The table lists the density, transverse speed of sound, longitudinal speed of sound and Poisson's ratio of 13 crystals of three elements, which we calculate with PBE in the unnamed code.

```
crystal                    density (g/cm³)  transverse speed of sound (km/s)  longitudinal speed of sound (km/s)  Poisson's ratio
Mg6Si2B (P-62m)                      2.203                               4.3                                 7.3            0.227
Mg3CuO4 (P2/m)                       4.324                               4.2                                 7.7            0.284
Li2MgSb (P4/mmm)                     3.369                               3.0                                 4.7            0.175
InCu2Sb (P-6m2)                      7.799                               2.0                                 3.9            0.324
Li4Mg3Bi (Im-3m)                     3.138                               2.5                                 4.1            0.226
SnSeS (Imma)                         4.835                               2.1                                 3.6            0.237
HfVN2 (P-6m2)                       10.445                               3.7                                 6.6            0.280
Zn2NiCu (Pmmm)                       8.370                               2.2                                 4.7            0.355
ZnHg2S3 (Imm2)                       6.384                               1.8                                 3.6            0.339
Ga3In2Sb5 (C2)                       5.358                               2.1                                 3.7            0.254
Al2CuAg (P2/m)                       6.077                               2.2                                 4.7            0.365
MgGa2O4 (R3m)                        5.066                               3.9                                 7.2            0.292
AlInO3 (cubic perovskite)            6.139                               3.6                                 6.8            0.302
```

Among the crystals, HfVN2 reaches the highest density with 10.445 g/cm³, while Mg6Si2B shows the lowest density with 2.203 g/cm³. Crystals with a higher density mostly have a higher Poisson's ratio as well. HfVN2 departs from this tendency. Its density is higher than that of Al2CuAg (10.445 g/cm³ against 6.077 g/cm³), but its Poisson's ratio is lower (0.280 against 0.365). For the 5 crystals that contain magnesium, the mean density is 3.620 g/cm³, compared with 6.926 g/cm³ for the rest.

The method PBE usually gives volumes slightly larger than measured, and so densities slightly too low.